The following data cover 13 films with (100) faces. For each, the table gives the surface energy and mean nearest-neighbour distance, calculated with SevenNet-0 in SevenNet.

```
crystal,crystal structure,film,surface energy (J/m²),mean nearest-neighbour distance (Å)
VO2(100),rutile,11.5 Å,0.635,1.8497
Al5As2N3(100),I-4m2,5.3 Å,0.855,2.0392
FeNiB2(100),I-4m2,4.4 Å,2.272,1.9158
Al5Co2Rh3(100),C2/m,12.0 Å,2.256,2.4708
CaRuO3(100),Pnma,11.1 Å,1.015,2.0346
Al6SbAs2P3(100),C2,12.0 Å,0.707,2.3939
ZrCoBC(100),P4/nmm,5.0 Å,2.374,1.8292
KLaHf2O6(100),I-42m,5.7 Å,0.845,2.1059
Y3Al2(100),P4_2/mnm,12.4 Å,0.906,2.9939
SrCu2O3(100),Cmmm,5.9 Å,0.752,2.0010
SnO2(100),rutile,7.1 Å,1.031,2.0508
MnCoAs2(100),Pmn2_1,3.4 Å,0.743,2.3670
WMo(100),Cmmm,7.9 Å,4.492,2.6668
```

Sorting the table by the surface energy leaves the mean nearest-neighbour distance without any clear pattern. The highest surface energy in the table belongs to WMo(100) (4.492 J/m²). The lowest surface energy belongs to VO2(100) (0.635 J/m²).